Using LAMMPS 22 Jul 2025 with EAM, we computed surface energy and mean nearest-neighbour distance for 16 films with (100) faces. The values follow.

```
crystal       crystal structure    film  surface energy (J/m²)  mean nearest-neighbour distance (Å)
MgPb(100)                  C2/m   5.5 Å                   0.41                                 3.24
Al5Cu(100)                 Cmmm   3.9 Å                   1.05                                 2.55
TiAl(100)                P4/nmm   8.4 Å                   1.27                                 2.82
TiAg(100)                P4/nmm   7.3 Å                   1.30                                 2.84
NiCu2Ag(100)              I-4m2   5.5 Å                   1.34                                 2.58
TiCu2Mo(100)             Pmn2_1   8.8 Å                   1.35                                 2.61
TiAgPd2(100)               Pmmn   4.6 Å                   1.36                                 2.67
Ni5Ag2(100)                C2/m  15.3 Å                   1.51                                 2.51
FeNi2Pd(100)             I4/mmm   5.4 Å                   1.70                                 2.54
Fe2Ni3(100)                C2/m   3.5 Å                   1.76                                 2.41
TiTa(100)                  Cmmm   8.1 Å                   1.94                                 2.79
PdPt4(100)                 C2/m   8.0 Å                   2.29                                 2.66
Ta8Pd(100)               I4/mmm  14.4 Å                   2.54                                 2.80
TaWMo(100)                 Fmm2   6.3 Å                   2.62                                 2.73
TaW(100)                   Cmmm   8.1 Å                   2.65                                 2.75
WMo5(100)                  P2/m   8.2 Å                   2.83                                 2.66
```

With 3.24 Å, MgPb(100) tops the table in mean nearest-neighbour distance. At the bottom is Fe2Ni3(100), with 2.41 Å. In this set, the mean nearest-neighbour distance does not follow the surface energy in any clear way.